Here are the minimum optical phonon frequency, transverse speed of sound, density and Poisson's ratio I calculated for 11 crystals of space group R3c, using SevenNet-l3i5 as implemented in SevenNet 0.13.0.

| crystal | min. optical phonon at Γ (cm⁻¹) | transverse speed of sound (km/s) | density (g/cm³) | Poisson's ratio |
|---|---|---|---|---|
| RuBiO3 | 80.1 | 2.067 | 9.286 | 0.369 |
| Au3AsSe3 | 27.5 | 1.059 | 8.664 | 0.336 |
| HfNiO3 | 127.3 | 2.928 | 8.287 | 0.322 |
| HfZnO3 | 44.3 | 2.981 | 8.155 | 0.288 |
| HfMnO3 | 117.8 | 3.031 | 7.571 | 0.319 |
| NiSnO3 | 139.2 | 3.217 | 6.562 | 0.315 |
| InFeO3 | 123.3 | 3.144 | 6.161 | 0.335 |
| AlInO3 | 145.2 | 3.925 | 5.969 | 0.268 |
| ZrNiO3 | 145.8 | 3.357 | 5.606 | 0.328 |
| ZrZnO3 | 60.3 | 3.236 | 5.575 | 0.323 |
| ScAlO3 | 228.4 | 4.921 | 3.963 | 0.279 |

The transverse speed of sound tends to move opposite to the density, in the sense that crystals whose density is higher mostly have a lower transverse speed of sound. An example that does not follow the pattern is AlInO3, whose density of 5.969 g/cm³ exceeds the 5.575 g/cm³ of ZrZnO3, while the transverse speed of sound of AlInO3 (3.925 km/s) is higher than that of ZrZnO3 (3.236 km/s). The transverse speed of sound ranges from 1.059 km/s for Au3AsSe3 up to 4.921 km/s for ScAlO3.